# On the band gaps of crystals that contain selenium

For 11 crystals that contain selenium, band gaps were calculated with HSE06@PBE in GPAW 26.7.0 and are tabulated below. These calculations use structures relaxed with PBE+D3(BJ). Unlike the other columns, the mean atomic mass follows from the formula alone.

```json
[
  {"crystal": "Sb4SeS5", "structure": "Cm", "mean atomic mass (u)": 73, "band gap (eV)": 0.35},
  {"crystal": "Sn4Se3S5", "structure": "Pm", "mean atomic mass (u)": 73, "band gap (eV)": 1.48},
  {"crystal": "WSeS", "structure": "Pm", "mean atomic mass (u)": 98, "band gap (eV)": 1.29},
  {"crystal": "Sn2SeS3", "structure": "Pmc2_1", "mean atomic mass (u)": 69, "band gap (eV)": 1.40},
  {"crystal": "Mo3SnSe3S5", "structure": "P3m1", "mean atomic mass (u)": 67, "band gap (eV)": 0.61},
  {"crystal": "MgPbSeS", "structure": "P3m1", "mean atomic mass (u)": 86, "band gap (eV)": 0.54},
  {"crystal": "Al4Se3S3", "structure": "P2/m", "mean atomic mass (u)": 44, "band gap (eV)": 1.29},
  {"crystal": "Al4Te2SeS", "structure": "Pm", "mean atomic mass (u)": 59, "band gap (eV)": 1.56},
  {"crystal": "Cd3SeS2", "structure": "C2", "mean atomic mass (u)": 80, "band gap (eV)": 1.24},
  {"crystal": "Ga4GeSe8", "structure": "C2/m", "mean atomic mass (u)": 76, "band gap (eV)": 0.67},
  {"crystal": "Re3Se4Cl", "structure": "P-1", "mean atomic mass (u)": 114, "band gap (eV)": 1.65}
]
```

Here the band gap and the mean atomic mass are not clearly related. With 1.65 eV, Re3Se4Cl tops the table in band gap. At the bottom is Sb4SeS5, with 0.35 eV. These calculations say nothing about whether all of the crystals can be made. Some are known only on paper.